### A table of elastic constant C44 and volume per atom for crystals of space group Fm-3m

I calculated the elastic constant C44 and volume per atom of 15 crystals of space group Fm-3m with r2SCAN, using VASP 6.6.1, and the values are collected below. The mean atomic mass is taken from the formula and is not an output of the calculations.

| crystal | C44 (GPa) | volume per atom (Å³) | mean atomic mass (u) |
|---|---|---|---|
| Ca2NbAlO6 | 111.11 | 11.3 | 29.6 |
| NbAlPb2O6 | 115.70 | 12.1 | 63.0 |
| Ba2HfTiO6 | 113.41 | 13.6 | 59.7 |
| CaTa2O6 | 78.42 | 13.6 | 55.3 |
| BaNb2PbO6 | 47.97 | 13.6 | 62.6 |
| Ba2PdWO6 | 55.64 | 14.1 | 66.1 |
| Ba2YTaO6 | 73.66 | 15.2 | 64.1 |
| Rb2KAlF6 | 14.96 | 16.2 | 35.1 |
| ZrVF6 | 12.98 | 16.9 | 32.0 |
| Au7W | 24.65 | 17.3 | 195.3 |
| Rb2KScF6 | 8.80 | 18.4 | 36.9 |
| Ag3Sn | 44.10 | 19.0 | 110.6 |
| Rb2PbCl6 | 9.37 | 30.1 | 65.6 |
| Cs2PtI6 | 7.56 | 43.0 | 135.8 |
| Cs2HfI6 | 7.42 | 45.6 | 134.0 |

As a tendency, the crystals whose elastic constant C44 is higher have a smaller volume per atom. Ag3Sn and ZrVF6 go against this. Ag3Sn has the higher elastic constant C44 of the two (44.10 GPa against 12.98 GPa), but its volume per atom of 19.0 Å³ is larger than the 16.9 Å³ of ZrVF6. Split by whether they contain oxygen, the crystals give mean elastic constants C44 of 85.13 GPa (the 7 that do) and 16.23 GPa (the rest). NbAlPb2O6 has the highest elastic constant C44 in the table (115.70 GPa), and Cs2HfI6 has the lowest elastic constant C44 (7.42 GPa).